Calculations with SevenNet-l3i5 in SevenNet 0.13.0 give the formation energy, volume per atom and density of the 9 crystals that contain strontium shown in the table.

| crystal | formation energy (eV/atom) | volume per atom (Å³) | density (g/cm³) |
|---|---|---|---|
| SrHF (half-Heusler) | -2.26 | 16.4 | 3.6 |
| BaSrTiSnO6 (P4mm) | -2.65 | 13.5 | 6.0 |
| SrHgF3 (R3c) | -2.67 | 19.6 | 5.8 |
| BaSrHfSnO6 (F-43m) | -2.79 | 14.4 | 7.1 |
| BaSr2Ti3O9 (P4/mmm) | -3.12 | 12.6 | 5.3 |
| Sr2ScTaO6 (R-3) | -3.21 | 13.5 | 6.1 |
| BaSrZrHfO6 (P4_2/mmc) | -3.29 | 14.8 | 6.6 |
| BaSrZrHfO6 (P2/m) | -3.29 | 14.7 | 6.7 |
| BaSrHf2O6 (Amm2) | -3.38 | 14.5 | 7.8 |

BaSrHf2O6 has the lowest formation energy (-3.38 eV/atom), and SrHF the highest (-2.26 eV/atom). Crystals with a higher density generally have a lower formation energy. BaSrTiSnO6 departs from this: its density is higher than that of BaSr2Ti3O9 (6.0 g/cm³ against 5.3 g/cm³), yet its formation energy is higher (-2.65 eV/atom against -3.12 eV/atom). The tendency likewise fails for BaSrHfSnO6 and Sr2ScTaO6, since BaSrHfSnO6 combines the higher density, 7.1 g/cm³ against 6.1 g/cm³, with a higher formation energy, -2.79 eV/atom against -3.21 eV/atom.